## Table: elastic constant C12 and volume per atom, crystals of two elements

Calculated elastic constant C12 and volume per atom for 7 crystals of two elements (PBEsol, GPAW).

```
crystal,C12 (GPa),volume per atom (Å³)
CoO (rock salt),152,9.118
AlSb (NiAs type),54,22.972
SrMg (CsCl type),17,35.328
Li3Pd (I4/mmm),21,14.466
CoMo (CsCl type),292,13.054
SiSn (P6_3/mmc),40,26.761
YPb3 (Cu3Au type),54,27.597
```

Of all entries, SrMg shows the largest volume per atom (35.328 Å³) and CoO the smallest (9.118 Å³). There is a general tendency here for a larger volume per atom to go with a lower elastic constant C12. The trend fails for YPb3 and Li3Pd. Although the volume per atom of YPb3 is larger (27.597 Å³, against 14.466 Å³), its elastic constant C12 is higher, at 54 GPa against 21 GPa.